Grüneisen parameters of crystals that contain silicon

For 8 crystals that contain silicon, the Grüneisen parameters were calculated with LDA using Quantum ESPRESSO 7.5, and the results are collected in the table below. Unlike the other columns, the mean atomic mass was not calculated. It is fixed by the formula of each crystal.

| crystal | Grüneisen parameter at 300 K | mean atomic mass (u) |
|---|---|---|
| LiAlSi (half-Heusler) | 1.111 | 20.7 |
| Mg2Si (antifluorite) | 1.334 | 25.6 |
| MnSi (CsCl type) | 2.225 | 41.5 |
| ZrSiO4 (I4_1/amd) | 0.629 | 30.6 |
| Si3C5 (P-43m) | 0.812 | 18.0 |
| FeSi (CsCl type) | 2.046 | 42.0 |
| CoSi2 (fluorite) | 1.660 | 38.4 |
| Li2Al2SiGe (P-4m2) | 1.148 | 28.1 |

MnSi has the largest Grüneisen parameter in the table, at 2.225, whereas the smallest Grüneisen parameter belongs to ZrSiO4, at 0.629. The Grüneisen parameter and the mean atomic mass broadly move together. A crystal with a larger Grüneisen parameter will usually have a higher mean atomic mass, though not always. Compare LiAlSi with ZrSiO4: LiAlSi has the larger Grüneisen parameter (1.111 against 0.629) but the lower mean atomic mass (20.7 u against 30.6 u).